Debye temperature and estimated Vickers hardness, calculated for crystals of four elements

This brief covers 12 crystals of four elements. Their Debye temperature and estimated Vickers hardness were calculated with r2SCAN, run in GPAW.

| crystal | structure | elastic Debye temperature (K) | estimated Vickers hardness (GPa) |
|---|---|---|---|
| AlGaSbP | Pmm2 | 357.34 | 6.29 |
| Ga3InSb3As | P3m1 | 253.42 | 4.58 |
| Al3In3As5P | P3m1 | 319.12 | 5.50 |
| Al2Ga2SbAs3 | Cmm2 | 344.68 | 6.35 |
| Al3GaSbAs3 | R3m | 357.26 | 6.27 |
| AlInSbAs | P3m1 | 268.67 | 4.54 |
| Ga2InSb2P | I-4m2 | 271.75 | 4.92 |
| AlGa3SbAs3 | R3m | 333.90 | 6.44 |
| GaIn2Sb2As | Imm2 | 235.62 | 4.18 |
| GaIn2AsP2 | Imm2 | 318.20 | 5.77 |
| AlGaInSb3 | P3m1 | 250.05 | 4.38 |
| Al3Ga3As5P | P3m1 | 388.61 | 7.12 |

Where the Debye temperature is higher, the estimated Vickers hardness is mostly higher too. Compare AlGaSbP with AlGa3SbAs3: the Debye temperature is 357.34 K against 333.90 K, so higher for AlGaSbP, while the estimated Vickers hardness of AlGaSbP is lower, 6.29 GPa against 6.44 GPa. Averaged over the 7 crystals that contain indium, the estimated Vickers hardness is 4.84 GPa. The remaining crystals average 6.49 GPa.